The following table gives density and volume per atom for 8 crystals of space group P-3m1 that contain tin. Each value is a calculated one. The method is MACE-MPA-0, and the program is MACE 0.3.16.

| crystal | density (g/cm³) | volume per atom (Å³) |
|---|---|---|
| Si5Sn | 3.15 | 22.8 |
| Sn6SeS5 | 5.15 | 25.6 |
| CaGe2Sn2 | 5.22 | 26.9 |
| AlAuSn2 | 8.03 | 23.9 |
| CoCuSn2 | 8.30 | 18.0 |
| CoAgSn2 | 8.35 | 20.1 |
| CoCu2Au3Sn6 | 9.75 | 21.1 |
| CoAuSn2 | 10.33 | 19.8 |

The volume per atom and the density tend to move in opposite directions. A larger volume per atom usually goes with a lower density. An exception is CaGe2Sn2. Its volume per atom of 26.9 Å³ is larger than the 22.8 Å³ of Si5Sn. Its density of 5.22 g/cm³ is higher than the 3.15 g/cm³ of Si5Sn. CaGe2Sn2 has the larger volume per atom, yet it is denser than Si5Sn. Its atoms are heavier on average, at 84.55 u against 43.19 u. That accounts for the difference. CoCu2Au3Sn6 and CoCuSn2 also break the trend. CoCu2Au3Sn6 has the larger volume per atom, 21.1 Å³ compared with 18.0 Å³. But its density, 9.75 g/cm³, is higher than the 8.30 g/cm³ of CoCuSn2. The atoms of CoCu2Au3Sn6 take up more room than those of CoCuSn2. They are also heavier on average, 124.10 u against 89.97 u. This is why CoCu2Au3Sn6 is still the denser crystal. Along CoCuSn2 18.0 Å³, CoAgSn2 20.1 Å³, CoAuSn2 19.8 Å³, only one element is replaced, each time by the next one down its group. The volume per atom changes direction along the way. CaGe2Sn2 has the largest volume per atom in the table, 26.9 Å³. CoCuSn2 has the smallest, 18.0 Å³. The mean volume per atom is 19.8 Å³ for the 4 crystals that contain cobalt. It is 24.8 Å³ for the remaining ones.